## Calculated maximum gap near the Fermi level and distance to the site's neighbours of point defects in crystals that contain bromine

The maximum gap near the Fermi level and distance to the site's neighbours of 9 point defects in crystals that contain bromine are given in the table below. None of these values is measured: each was calculated with PBE+D3(BJ) in VASP.

| crystal | crystal structure | defect | max. gap near the Fermi level (eV) | mean distance to neighbours (Å) |
|---|---|---|---|---|
| Bi4I3Br | Cm | Pb-doped, cell of 24 atoms | 0.41 | 3.20 |
| BiBr3 | P-31m | 5.56% Te | 1.35 | 3.03 |
| MgBr2 | CdI2 type | Te-doped, −0.5% biaxial strain in the (0001) plane, cell of 27 atoms | 3.14 | 2.89 |
| LiInI2Br2 | P2/m | Zn-doped, cell of 24 atoms | 1.31 | 2.77 |
| HgIBr | P-4m2 | 25% Te | 0.53 | 2.72 |
| NiBr2 | R-3m | 8.33% In | 0.68 | 2.68 |
| AuBr | P4_2/ncm | Pt-doped, cell of 32 atoms | 1.09 | 2.44 |
| BeBr2 | Ibam | B-doped, cell of 30 atoms | 2.85 | 2.23 |
| TiBr4 | C2/c | 4.17% S | 0.99 | 2.20 |

Knowing the maximum gap near the Fermi level of a crystal in this table does not say much about its distance to the site's neighbours.